PBEsol calculations in the unnamed code supplied the band gaps of the 10 crystals of space group Cm in the following table. Mean atomic masses were obtained from the formulae rather than computed.

```
crystal    band gap (eV)  mean atomic mass (u)
CoPt9Ir6             0.0                   185
W3Si2                0.0                   122
Ge2Sb2Te5            0.0                   114
SiGe3                0.2                    61
Al4W                 0.0                    58
ZrC                  0.0                    52
Zn7BeO8              1.1                    37
TiO2                 1.9                    27
MgO                  2.9                    20
SiC3                 0.7                    16
```

The 3 crystals that contain oxygen have a mean band gap of 2.0 eV, the remainder one of 0.1 eV. On the whole, the mean atomic mass is lower where the band gap is larger. The tendency fails for SiGe3 relative to ZrC: the band gap is larger for SiGe3 (0.2 eV, as against 0.0 eV), whereas the mean atomic mass is higher (61 u, as against 52 u). Another exception is found for TiO2 and SiC3. The band gap of TiO2 (1.9 eV) is larger than that of SiC3 (0.7 eV), whereas the mean atomic mass of TiO2, at 27 u, is higher than the 16 u obtained for SiC3. As a rule, PBEsol underestimates band gaps relative to measurement.